# Density of states near the Fermi level and maximum shift of a host atom of point defects in crystals that contain nickel

Each of the 10 point defects in crystals that contain nickel in the table has its density of states near the Fermi level and maximum shift of a host atom listed, as calculated with PBEsol in VASP 6.6.1.

| crystal | crystal structure | defect | DOS within 0.4 eV of the Fermi level (states/eV per atom) | max. shift of a host atom (Å) |
|---|---|---|---|---|
| NiRu | R-3m | Ru vacancy, cell of 31 atoms | 1.5 | 0.07 |
| CoNi3Si8 | Pmmm | Co-on-Ni antisite (site 1 of 2), cell of 24 atoms | 0.2 | 0.02 |
| NiIrSi2 | Pmm2 | Ni-on-Si antisite (next to 2 Ir, 4 Ni and 6 Si), cell of 32 atoms | 0.4 | 0.15 |
| CoNiPdSi6 | P3m1 | Pd-on-Ni antisite, cell of 36 atoms | 0.2 | 0.16 |
| BaNiRuAs2 | I-4m2 | Ru vacancy, cell of 24 atoms | 0.7 | 0.25 |
| NbNiSi | half-Heusler | Ni-on-Nb antisite, cell of 24 atoms | 0.6 | 0.13 |
| FeCo4Ni3 | P-4m2 | Ni-on-Fe antisite, cell of 32 atoms | 1.1 | 0.02 |
| Co2NiS4 | spinel | S-on-Co antisite, cell of 28 atoms | 0.5 | 0.08 |
| CoNiSi2 | Pmm2 | Ni-on-Co antisite, cell of 32 atoms | 0.4 | 0.05 |
| CdNi3O4 | Pm-3m | Ni-on-Cd antisite, cell of 32 atoms | 0.6 | 0.25 |

In this table, the density of states near the Fermi level and the maximum shift of a host atom are not related in any clear way.